Worked example: effective hole mass, shear modulus and effective electron mass for crystals of three elements

Each row of the table is one of 9 crystals of three elements. The columns give effective hole mass, shear modulus and effective electron mass, calculated with PBEsol+D3(BJ) and the program SIESTA 5.4.2.

```
crystal      structure  hole mass (mₑ)  shear modulus (GPa)  electron mass (mₑ)
AlInO3             R3c           2.906                106.2               0.288
Ca2MgO3          P-3m1           0.879                 91.3               0.641
ZnSnO3             R32           1.631                 61.7               0.178
LiCuS     half-Heusler           0.443                 47.5               0.210
In3BP4           P-43m           0.456                 40.8               0.266
Ca4Te3Se         Pm-3m           0.296                 30.8               0.300
Zn4Te3Se         P-43m           0.197                 22.4               0.091
MgZnSe2           P3m1           0.362                 17.2               0.137
MgZnSe2         P6_3mc           0.352                 16.6               0.133
```

Look at the column for the shear modulus. Its largest entry, 106.2 GPa, is that of AlInO3. Its smallest entry, 16.6 GPa, is that of MgZnSe2 (P6_3mc). Next we compare the shear modulus with the effective hole mass. Crystals with a higher shear modulus mostly have a larger effective hole mass as well. Ca4Te3Se and MgZnSe2 (P3m1) run against this tendency. Although Ca4Te3Se has the higher shear modulus (30.8 GPa, compared with 17.2 GPa for MgZnSe2 (P3m1)), its effective hole mass of 0.296 mₑ is smaller than the 0.362 mₑ of MgZnSe2 (P3m1). The mean shear modulus depends on the group. It is 86.4 GPa for the 3 crystals that contain oxygen. It is 29.2 GPa for those that do not.